Below are 15 crystals that contain titanium. Their elastic constant C11, shear modulus, elastic constant C13 and volume per atom come from EAM calculations carried out in LAMMPS 22 Jul 2025.

<table>
<tr><th>crystal</th><th>C11 (GPa)</th><th>shear modulus (GPa)</th><th>C13 (GPa)</th><th>volume per atom (Å³)</th></tr>
<tr><td>TiTaW2Mo4 (R-3m)</td><td>395.25</td><td>108.55</td><td>170.1</td><td>16.243</td></tr>
<tr><td>TiMo3 (P4/mmm)</td><td>360.91</td><td>103.84</td><td>151.6</td><td>15.950</td></tr>
<tr><td>TiTaW2 (P4mm)</td><td>321.90</td><td>98.20</td><td>166.8</td><td>16.669</td></tr>
<tr><td>TiMo2 (I4/mmm)</td><td>329.58</td><td>96.14</td><td>144.0</td><td>16.078</td></tr>
<tr><td>TiTa4Mo5 (P4/mmm)</td><td>303.30</td><td>86.34</td><td>162.7</td><td>16.645</td></tr>
<tr><td>Ti2TaW3 (P3m1)</td><td>319.46</td><td>85.88</td><td>107.6</td><td>16.928</td></tr>
<tr><td>TiTaMo (P3m1)</td><td>276.89</td><td>70.40</td><td>108.4</td><td>17.109</td></tr>
<tr><td>Ti2Co3Ag (R-3m)</td><td>231.72</td><td>50.95</td><td>102.5</td><td>14.457</td></tr>
<tr><td>TiCo2Ag (P-6m2)</td><td>202.45</td><td>46.93</td><td>87.2</td><td>14.378</td></tr>
<tr><td>TiPdPt2 (P4mm)</td><td>275.14</td><td>44.55</td><td>167.5</td><td>15.565</td></tr>
<tr><td>TiTaCu (P4/nmm)</td><td>119.64</td><td>39.94</td><td>97.4</td><td>16.159</td></tr>
<tr><td>Ti2CoCu (P4/mmm)</td><td>131.22</td><td>32.28</td><td>118.5</td><td>14.446</td></tr>
<tr><td>TiAg3 (P6_3/mmc)</td><td>155.59</td><td>32.19</td><td>72.7</td><td>17.373</td></tr>
<tr><td>Ti2TaAl11Ni2 (P4mm)</td><td>108.77</td><td>28.22</td><td>60.2</td><td>16.033</td></tr>
<tr><td>Ti2Al2Cu (R3m)</td><td>138.69</td><td>28.16</td><td>52.9</td><td>16.393</td></tr>
</table>

Crystals with a higher shear modulus mostly have a higher elastic constant C11 as well. For TiTaCu and TiAg3, the shear modulus is 39.94 GPa and 32.19 GPa, and the elastic constant C11 is 119.64 GPa and 155.59 GPa. Here the crystal with the higher shear modulus has the lower elastic constant C11, against the tendency. The shear modulus ranges from 28.16 GPa for Ti2Al2Cu to 108.55 GPa for TiTaW2Mo4.